### Elastic constant C11, elastic constant C44, Young's modulus and longitudinal speed of sound of crystals that contain silicon from calculation

In a series of SevenNet 0.13.0 calculations with SevenNet-0, the elastic constant C11, elastic constant C44, Young's modulus and longitudinal speed of sound were determined for 13 crystals that contain silicon, and the table summarizes the outcome.

```
crystal,C11 (GPa),C44 (GPa),Young's modulus (GPa),longitudinal speed of sound (km/s)
MgSiO3 (R-3),410,86,274.4,9.45
Ti2SiGeO8 (I-4m2),340,40,178.2,8.54
Si3PbC4 (R3m),381,31,164.8,6.44
Co3W3Si2Ge (P-6),325,81,160.1,5.20
V6SiSn (Pm-3),231,55,143.1,5.95
ZnSiN2 (P-6m2),210,137,137.5,7.28
ZrCoRuSi2 (I-4m2),222,46,135.3,5.93
Cd2SiGeO6 (R3),286,26,127.5,5.88
Pd2Si (antifluorite),226,42,120.0,5.13
VNiSi (half-Heusler),215,44,109.9,6.31
Co3RuSi8 (R-3m),173,26,38.0,5.88
SiPbO4 (F-43m),65,18,32.9,4.69
Ni2IrSi6 (P-3m1),167,10,25.8,5.26
```

On the whole, the elastic constant C11 is higher where the Young's modulus is higher, even if not every pair of crystals follows this pattern. Not all crystals follow the trend, as ZnSiN2 and Pd2Si show. The Young's modulus is higher for ZnSiN2 (137.5 GPa versus 120.0 GPa), but the elastic constant C11 of ZnSiN2, 210 GPa, is lower than that of Pd2Si, 226 GPa. The calculated Young's modulus reaches its largest value for MgSiO3, namely 274.4 GPa, and its smallest for Ni2IrSi6, namely 25.8 GPa.